Selenium vacancies: defect formation energy and outward shift of the neighbours

This entry covers 10 selenium vacancies. Their defect formation energy and outward shift of the neighbours were calculated with SevenNet-l3i5+D3(BJ), using SevenNet 0.13.0.

| crystal | crystal structure | defect | defect formation energy (eV) | mean outward shift of neighbours (Å) |
|---|---|---|---|---|
| ZrSnSe4 | P-3m1 | Se vacancy (next to 3 Zr), cell of 23 atoms | 3.07 | 0.151 |
| Cd6TeSe5 | R3 | Se vacancy (site 3 of 3), cell of 23 atoms | 2.66 | -0.435 |
| WMoSe3S | P3m1 | Se vacancy (site 3 of 3), cell of 23 atoms | 2.64 | 0.018 |
| W3MoSe5S3 | P3m1 | Se vacancy (site 5 of 5), cell of 35 atoms | 2.47 | 0.001 |
| Sn2SeS3 | P3m1 | Se vacancy, cell of 23 atoms | 1.10 | 0.026 |
| BiSe | P-3m1 | Se vacancy (site 3 of 3), cell of 35 atoms | 1.08 | -0.015 |
| GeAsSe | – | Se vacancy, sheet, cell of 23 atoms | 0.93 | -0.289 |
| Se | P3_121 | Se vacancy, cell of 26 atoms | 0.87 | -0.587 |
| InSe | P6_3/mmc | Se vacancy, −4.5% biaxial strain in the (0001) plane, cell of 31 atoms | 0.81 | -0.181 |
| TeSe | P3_221 | Se vacancy, cell of 23 atoms | 0.28 | -1.161 |

Where the defect formation energy is higher, the outward shift of the neighbours is mostly larger too. The Se vacancy in Cd6TeSe5 and the Se vacancy in Sn2SeS3 do not fit the tendency. The defect formation energy is 2.66 eV for the Se vacancy in Cd6TeSe5 and 1.10 eV for the Se vacancy in Sn2SeS3. The outward shift of the neighbours is -0.435 Å for the Se vacancy in Cd6TeSe5 and 0.026 Å for the Se vacancy in Sn2SeS3, so the outward shift of the neighbours of the Se vacancy in Cd6TeSe5 is smaller. The highest defect formation energy here is 3.07 eV, for the Se vacancy in ZrSnSe4. The lowest is 0.28 eV, for the Se vacancy in TeSe. Only neutral defects are considered. Their energies assume exchange of atoms with the pure elements.